### Table of bulk modulus, mean nearest-neighbour distance and minimum direct gap for crystals of space group P6_3/mmc

For each of the 7 crystals of space group P6_3/mmc below, the bulk modulus, mean nearest-neighbour distance and minimum direct gap were calculated with WC, using SIESTA 5.4.2.

| crystal | bulk modulus (GPa) | mean nearest-neighbour distance (Å) | minimum direct gap (eV) |
|---|---|---|---|
| LaCuO2 | 115 | 1.9602 | 2.5 |
| Si | 91 | 2.3610 | 0.9 |
| Li2S | 46 | 2.4894 | 3.3 |
| Li3P | 40 | 2.4917 | 2.1 |
| Li3As | 38 | 2.5561 | 1.7 |
| Li3Sb | 30 | 2.7051 | 1.7 |
| CsBr | 11 | 3.5022 | 4.6 |

Sorted by bulk modulus, the crystals fall in exactly the reverse order to that obtained when sorted by mean nearest-neighbour distance. Along the series Li3P 40 GPa, Li3As 38 GPa, Li3Sb 30 GPa, in which one element is replaced by the next down its group, the bulk modulus falls at each step.